# Table of volume per atom and band gap for crystals that contain arsenic

Using VASP with PBEsol, we computed volume per atom and band gap for 8 crystals that contain arsenic. The values follow. Only the mean atomic mass is not a calculated quantity, as it is set by the formula.

```json
[
  {"crystal": "AlGaIn3As4P (Cm)", "mean atomic mass (u)": 77.18, "volume per atom (Å³)": 25.3, "band gap (eV)": 0.2},
  {"crystal": "FeCuSbAs (P3m1)", "mean atomic mass (u)": 79.02, "volume per atom (Å³)": 16.1, "band gap (eV)": 0.0},
  {"crystal": "Sc2ZrAs2Se2 (Pmmm)", "mean atomic mass (u)": 69.85, "volume per atom (Å³)": 21.9, "band gap (eV)": 0.0},
  {"crystal": "SrCdAsBr (Pmm2)", "mean atomic mass (u)": 88.71, "volume per atom (Å³)": 29.7, "band gap (eV)": 0.0},
  {"crystal": "NaAsF4 (Cmcm)", "mean atomic mass (u)": 28.98, "volume per atom (Å³)": 19.3, "band gap (eV)": 4.5},
  {"crystal": "GaIn3AsP3 (Pmm2)", "mean atomic mass (u)": 72.75, "volume per atom (Å³)": 24.7, "band gap (eV)": 0.4},
  {"crystal": "In2Pt10AsP (Pmmm)", "mean atomic mass (u)": 163.31, "volume per atom (Å³)": 15.9, "band gap (eV)": 0.0},
  {"crystal": "In7AsP6 (R3m)", "mean atomic mass (u)": 76.04, "volume per atom (Å³)": 25.8, "band gap (eV)": 0.3}
]
```

A higher mean atomic mass mostly goes with a smaller band gap. Compared with Sc2ZrAs2Se2, AlGaIn3As4P has a higher mean atomic mass (77.18 u, 69.85 u) and still a larger band gap (0.2 eV, 0.0 eV).